## Computed mean nearest-neighbour distance, formation energy and density of crystals that contain tantalum

For 12 crystals that contain tantalum, the table gives the mean nearest-neighbour distance, formation energy and density. These values come from calculations with LDA, carried out in Quantum ESPRESSO. The column for mean atomic mass is determined by the formula alone, not by the calculations.

```
crystal    structure  mean nearest-neighbour distance (Å)  formation energy (eV/atom)  mean atomic mass (u)  density (g/cm³)
TaMo2          P-3m1                               2.7135                       -0.13                 124.3            13.19
TaNbW2Mo2       Aem2                               2.6951                       -0.08                 138.9            14.63
HfTaSi2       P4/mmm                               2.5729                       -0.33                 103.9            10.09
Ta2Si         I4/mcm                               2.5688                       -0.58                 130.0            13.94
TaCrWC         P-6m2                               2.2558                        0.06                 107.2            14.17
ZrTa2C3       I4/mmm                               2.2114                       -0.77                  81.5            12.02
TiTaC2        P4/mmm                               2.1679                       -0.87                  63.2            10.22
TaWN            R-3m                               2.1448                       -0.69                 126.3            17.08
Ta2RuN3          P-6                               2.0341                       -0.74                  84.2            12.88
LaTaO4          P2/c                               1.9952                       -3.59                  64.0             8.03
Ta2NbMoO8       Cmm2                               1.9841                       -2.82                  56.6             8.40
TaReB4         P-6m2                               1.9163                       -0.40                  68.4            12.54
```

- The density spans from 8.03 g/cm³ for LaTaO4 up to 17.08 g/cm³ for TaWN.
- As a rule, though not a strict one, the crystals with a higher mean atomic mass are also those with a higher density.
- The tendency does not always hold. For HfTaSi2 the mean atomic mass is 103.9 u, for TaReB4 it is 68.4 u. The density of HfTaSi2 is 10.09 g/cm³, which is lower than the 12.54 g/cm³ of TaReB4.
- Although the atoms of HfTaSi2 are heavier, it is the less dense of the two. The reason is that they take up more room, with a volume per atom of 17.11 Å³ against 9.06 Å³ for TaReB4, and density is the mean atomic mass divided by the volume per atom.
- Among the crystals, 3 contain tungsten. Their mean density is 15.29 g/cm³, whereas that of the others is 11.26 g/cm³.